The table below gives the distance to the site's neighbours, substitution energy and change in volume per atom of 7 iron-doped crystals that contain boron. I calculated all values with SevenNet-0 in SevenNet.

```
crystal,crystal structure,defect,mean distance to neighbours (Å),substitution energy (eV),change in volume (%)
AlBN2,P3m1,"Fe-doped, −1.6% biaxial strain in the (0001) plane, cell of 36 atoms",1.85,3.322,0.57
VB2,P6/mmm,"Fe-doped, cell of 24 atoms",2.23,1.574,-1.64
LaNiBN,P4/nmm,"Fe-doped, cell of 32 atoms",2.10,0.556,0.09
RuB2,Pmmn,"Fe-doped, cell of 24 atoms",2.17,0.492,-0.85
ThReB4,Cmmm,"Fe-doped, cell of 24 atoms",2.40,0.191,-1.42
CoNiB,Ima2,"Fe-doped, cell of 24 atoms",2.46,-0.110,0.46
AlB2,P6/mmm,"Fe-doped, cell of 24 atoms",2.30,-1.022,-3.02
```

The table shows a general trend of lower substitution energies in crystals with larger distances to the site's neighbours. The tendency does not hold for Fe-doped VB2 and Fe-doped LaNiBN. The distance to the site's neighbours is 2.23 Å for Fe-doped VB2 and 2.10 Å for Fe-doped LaNiBN, so it is larger for Fe-doped VB2, whereas the substitution energy of Fe-doped VB2 (1.574 eV) is higher than that of Fe-doped LaNiBN (0.556 eV). At 3.322 eV, the substitution energy of Fe-doped AlBN2 is the highest in the set. The lowest substitution energy belongs to Fe-doped AlB2, with −1.022 eV. The energies listed are those of neutral defects, where atoms are exchanged with the pure elements.